The table below lists formation energy, density, Fermi velocity and density of states near the Fermi level for 8 crystals of space group P-6m2, calculated with r2SCAN in VASP.

| crystal | formation energy (eV/atom) | density (g/cm³) | mean Fermi velocity (×10⁵ m/s) | DOS within 0.2 eV of the Fermi level (states/eV per atom) |
|---|---|---|---|---|
| Li2CdSi | 0.310 | 3.520 | 8.08 | 0.5 |
| GaBC | 0.265 | 4.719 | 7.81 | 0.3 |
| HfTi3 | 0.040 | 7.179 | 3.01 | 0.9 |
| Zr3Hf | -0.001 | 8.095 | 3.53 | 0.8 |
| InCuAg2 | 0.133 | 9.326 | 11.12 | 0.3 |
| HfTiN2 | -1.877 | 9.992 | 4.08 | 0.3 |
| Cu2AuSn | 0.103 | 10.440 | 10.04 | 0.4 |
| Au2PdSn | -0.009 | 12.380 | 7.73 | 0.4 |

The table shows a tendency for formation energy to be lower where density is higher. The tendency does not hold for InCuAg2 and HfTi3. With density values of 9.326 g/cm³ and 7.179 g/cm³, the formation energy of InCuAg2 is higher: 0.133 eV/atom against 0.040 eV/atom.

Another exception: Cu2AuSn has a higher density than Zr3Hf (10.440 g/cm³ versus 8.095 g/cm³), while its formation energy is higher (0.103 eV/atom versus -0.001 eV/atom). At the top of the formation energy range is Li2CdSi with 0.310 eV/atom. At the bottom is HfTiN2 with -1.877 eV/atom. The 3 crystals that contain hafnium have a mean formation energy of -0.613 eV/atom. The others average 0.160 eV/atom.